## Calculated volume per atom and density of states near the Fermi level for crystals of space group Cm

Below you find the volume per atom and density of states near the Fermi level of 19 crystals of space group Cm. None of these values were measured. They were calculated with PBE in GPAW.

```
crystal      volume per atom (Å³)  DOS within 0.2 eV of the Fermi level (states/eV per atom)
SiSnPb                     32.370                                                       0.13
TiReSnTe6                  30.348                                                       0.45
In4Se2SCl                  29.137                                                       0.50
Ga2Ge2Te5                  28.725                                                       0.31
Ge7Sn3                     27.420                                                       0.08
SiGe7                      23.440                                                       0.02
Cu2AuAsSe3S                22.866                                                       0.56
AlB3Bi2As2                 19.612                                                       0.19
Ge3C                       17.554                                                       0.11
Ti3Ge3SnC                  16.935                                                       0.63
Al2CuAg                    15.438                                                       0.33
TaWMoP3                    15.055                                                       0.51
NbSi3Ge2C2                 14.730                                                       0.19
WMoSi2Ge2                  14.514                                                       0.16
TaW2Si5Ge                  14.333                                                       0.26
Ta5WN3                     13.293                                                       0.46
Ta5VN3                     13.056                                                       0.42
TaSi4C5                    11.348                                                       0.31
ZrTi2Nb2N5                 10.583                                                       0.40
```

The density of states near the Fermi level and the volume per atom do not follow each other in any clear way. Knowing one does not tell you the other in this table. Which crystal has the highest density of states near the Fermi level? The answer is Ti3Ge3SnC, with 0.63 states/eV per atom. The lowest density of states near the Fermi level is found for SiGe7, with 0.02 states/eV per atom.